This table gives the density and volume per atom for 12 crystals that contain gallium. The values come from calculations with PET-MAD-S 1.6, done in UPET. A calculated crystal is not necessarily one that can be made. These calculations do not decide this. Some of the crystals here are known only on paper.

| crystal | structure | density (g/cm³) | volume per atom (Å³) |
|---|---|---|---|
| AlGaCdTe4 | I-4 | 5.19 | 32.9 |
| AlGa3In2Sb6 | Pmm2 | 5.34 | 31.0 |
| GaInTe2 | R-3m | 6.58 | 27.7 |
| ThGa | Pnma | 10.10 | 24.8 |
| CaGa2 | R-3m | 4.03 | 24.7 |
| GaCuPCl | R3m | 4.10 | 20.2 |
| Ga4In2Sb3N3 | Cm | 6.30 | 20.1 |
| Y3Ga9Pt2 | Immm | 8.39 | 18.2 |
| GaB2As3 | Cmc2_1 | 5.39 | 16.2 |
| Y2AlGaN4 | Pmm2 | 5.03 | 13.6 |
| Ga3NO3 | P6_3/m | 4.94 | 13.0 |
| AlGa6InN8 | P-42m | 5.95 | 11.7 |

At the top of the range in volume per atom stands AlGaCdTe4, with 32.9 Å³. At the bottom stands AlGa6InN8, with 11.7 Å³. For these crystals, the volume per atom and the density appear unrelated.

The density follows from two quantities. These are the mean atomic mass and the volume per atom. Dividing the first, in u, by the second, in Å³, and multiplying by 1.6605 gives g/cm³. The 4 crystals that contain nitrogen have a mean volume per atom of 14.6 Å³. For the others, the mean is 24.5 Å³.